Calculated degree of spin polarisation near the Fermi level, net spin moment per atom and Fermi velocity, crystals that contain nickel

Runs in GPAW with WC gave the degree of spin polarisation near the Fermi level, net spin moment per atom and Fermi velocity of the 10 crystals that contain nickel listed in the table. The calculations started from structures already relaxed with PBEsol. Some of these crystals exist only on paper. Calculations of this kind gave no indication whether all of them can be made.

| crystal | structure | degree of spin polarisation (%) | net moment per atom (μB) | mean Fermi velocity (×10⁵ m/s) |
|---|---|---|---|---|
| AlCo2Ni | Pmmm | 65 | 0.649 | 2.06 |
| AlCoNi | P3m1 | 34 | 0.388 | 2.12 |
| HfFeCoNi | Pmm2 | 65 | 0.901 | 2.26 |
| MnFeCoNi | Pmm2 | 31 | 0.892 | 2.30 |
| CoNiCu | Imm2 | 73 | 0.742 | 2.35 |
| Fe2CoNi | P4/mmm | 75 | 1.926 | 2.39 |
| MnCoNiPd | Pmm2 | 33 | 1.535 | 2.59 |
| FeNi2Pt | Pmmm | 53 | 1.077 | 2.70 |
| Co3Ni | P-6m2 | 67 | 1.370 | 3.03 |
| MnNi | CsCl type | 63 | 2.136 | 3.20 |

A higher Fermi velocity tended to go with a larger net spin moment per atom in this table. CoNiCu and HfFeCoNi were one exception. Although CoNiCu had the higher Fermi velocity (2.35 ×10⁵ m/s, against 2.26 ×10⁵ m/s for HfFeCoNi), its net spin moment per atom of 0.742 μB was smaller than the 0.901 μB of HfFeCoNi.

The highest Fermi velocity in the table was found for MnNi, at 3.20 ×10⁵ m/s. The lowest Fermi velocity was that of AlCo2Ni, at 2.06 ×10⁵ m/s. CoNiCu and Fe2CoNi had nearly the same Fermi velocity (2.35 ×10⁵ m/s and 2.39 ×10⁵ m/s) but clearly different values of net spin moment per atom (0.742 μB and 1.926 μB).